Table of formation energy, mean nearest-neighbour distance and density of states near the Fermi level for crystals with the cubic Laves structure

The table lists 9 crystals with the cubic Laves structure together with their formation energy, mean nearest-neighbour distance and density of states near the Fermi level, as calculated with PBE in SIESTA. The mean atomic mass in the table follows from the formula alone, so no calculation was needed for it.

```
crystal  formation energy (eV/atom)  mean atomic mass (u)  mean nearest-neighbour distance (Å)  DOS within 0.2 eV of the Fermi level (states/eV per atom)
NbCo2                         −0.14                    70                               2.5148                                                      1.638
NbCu2                          0.11                    73                               2.5894                                                      1.586
NbRu2                         −0.03                    98                               2.7033                                                      1.261
ZrMo2                         −0.14                    94                               2.8499                                                      0.547
SrIr2                         −0.27                   157                               2.8996                                                      1.082
SrRh2                         −0.31                    98                               2.9018                                                      1.187
CdAg2                          0.03                   109                               2.9411                                                      0.314
SrPt2                         −0.88                   159                               2.9471                                                      0.662
NaAg2                         −0.10                    80                               3.0138                                                      0.281
```

None of the other crystals reaches the mean nearest-neighbour distance of NaAg2, which is 3.0138 Å, and none goes below that of NbCo2, which is 2.5148 Å. As a rough rule here, the higher the density of states near the Fermi level, the smaller the mean nearest-neighbour distance. SrRh2 and ZrMo2 go against this. The density of states near the Fermi level of SrRh2 is higher (1.187 states/eV per atom versus 0.547 states/eV per atom), but its mean nearest-neighbour distance, 2.9018 Å, is larger than the 2.8499 Å of ZrMo2.